Point defects in crystals that contain selenium, calculated outward shift of the neighbours and defect formation energy

VASP calculations with rev-vdW-DF2 provided the outward shift of the neighbours and defect formation energy of the 12 point defects in crystals that contain selenium in the table.

| crystal | crystal structure | defect | mean outward shift of neighbours (Å) | defect formation energy (eV) |
|---|---|---|---|---|
| HfMoTeSe3 | P3m1 | Te-on-Mo antisite, cell of 24 atoms | 0.177 | 3.9 |
| Mo4Se7S | P3m1 | Se-on-Mo antisite (site 4 of 4), cell of 36 atoms | 0.146 | 5.1 |
| TaPtSe4 | P-3m1 | Se-on-Pt antisite, cell of 24 atoms | 0.125 | 1.4 |
| HfSnSe4 | P-3m1 | Se vacancy (next to 3 Sn), cell of 23 atoms | 0.027 | 1.2 |
| WMoTe3Se | P3m1 | Se vacancy, cell of 23 atoms | -0.025 | 3.5 |
| HfWSe2S2 | P3m1 | S-on-Se antisite (next to 3 W), cell of 24 atoms | -0.032 | -0.4 |
| GeSe | R3m | Ge-on-Se antisite, cell of 32 atoms | -0.053 | 1.3 |
| WMo3Te4Se4 | Pm | Te vacancy (site 2 of 4), cell of 23 atoms | -0.081 | 2.8 |
| MoTeSe | Cm | Mo vacancy (next to 1 Se and 5 Te), cell of 23 atoms | -0.082 | 3.0 |
| W2TeSeS2 | P3m1 | Te vacancy, cell of 23 atoms | -0.101 | 1.6 |
| W3MoTe2Se6 | P-6m2 | Mo-on-Te antisite, cell of 36 atoms | -0.178 | 3.6 |
| W2Te3Se | P3m1 | Te vacancy (site 3 of 3), cell of 23 atoms | -0.189 | 2.5 |

The highest and lowest values of the defect formation energy are those of the Se-on-Mo antisite in Mo4Se7S (5.1 eV) and the S-on-Se antisite in HfWSe2S2 (-0.4 eV). The outward shift of the neighbours does not vary in any consistent way with the defect formation energy among these crystals. All defects are neutral, and their energies refer to atoms exchanged with the pure elements.